Calculated maximum atomic spin moment and density of states near the Fermi level of films with (001) faces

The table lists the maximum atomic spin moment and density of states near the Fermi level of 11 films with (001) faces, calculated with PBEsol in SIESTA. The crystal structures were relaxed beforehand with PBE.

```json
[
  {"crystal": "MnSi(001)", "crystal structure": "P2_13", "film": "6.8 Å", "max. spin moment of an atom (μB)": 2.839, "DOS within 0.2 eV of the Fermi level (states/eV per atom)": 0.6},
  {"crystal": "FeCoRu(001)", "crystal structure": "–", "film": "12 Å, Ru at the surface", "max. spin moment of an atom (μB)": 2.542, "DOS within 0.2 eV of the Fermi level (states/eV per atom)": 1.4},
  {"crystal": "FeB(001)", "crystal structure": "Pnma", "film": "8.0 Å", "max. spin moment of an atom (μB)": 2.126, "DOS within 0.2 eV of the Fermi level (states/eV per atom)": 0.6},
  {"crystal": "Ni3Pd2(001)", "crystal structure": "Immm", "film": "6.8 Å", "max. spin moment of an atom (μB)": 0.800, "DOS within 0.2 eV of the Fermi level (states/eV per atom)": 1.8},
  {"crystal": "Fe(001)", "crystal structure": "bcc", "film": "4.3 Å", "max. spin moment of an atom (μB)": 3.096, "DOS within 0.2 eV of the Fermi level (states/eV per atom)": 1.2},
  {"crystal": "Ni(001)", "crystal structure": "fcc", "film": "8.8 Å", "max. spin moment of an atom (μB)": 0.744, "DOS within 0.2 eV of the Fermi level (states/eV per atom)": 1.8},
  {"crystal": "TiV3O8(001)", "crystal structure": "Immm", "film": "9.8 Å", "max. spin moment of an atom (μB)": 1.429, "DOS within 0.2 eV of the Fermi level (states/eV per atom)": 0.4},
  {"crystal": "ZrTiCu2(001)", "crystal structure": "–", "film": "12 Å, Zr at the surface", "max. spin moment of an atom (μB)": 0.000, "DOS within 0.2 eV of the Fermi level (states/eV per atom)": 1.0},
  {"crystal": "Ti3Al2Cu(001)", "crystal structure": "P2/m", "film": "6.8 Å", "max. spin moment of an atom (μB)": 0.002, "DOS within 0.2 eV of the Fermi level (states/eV per atom)": 1.4},
  {"crystal": "AlCo2Ni2Pt(001)", "crystal structure": "–", "film": "13 Å, Al at the surface", "max. spin moment of an atom (μB)": 1.726, "DOS within 0.2 eV of the Fermi level (states/eV per atom)": 1.2},
  {"crystal": "Ni2Cu3(001)", "crystal structure": "Immm", "film": "12.7 Å", "max. spin moment of an atom (μB)": 0.428, "DOS within 0.2 eV of the Fermi level (states/eV per atom)": 1.1}
]
```

Across the table the maximum atomic spin moment ranges from 0.000 μB for ZrTiCu2(001) to 3.096 μB for Fe(001). We see no clear link between the maximum atomic spin moment and the density of states near the Fermi level among these crystals. Averaged over the 3 crystals that contain copper, the maximum atomic spin moment is 0.143 μB. For the rest it is 1.913 μB.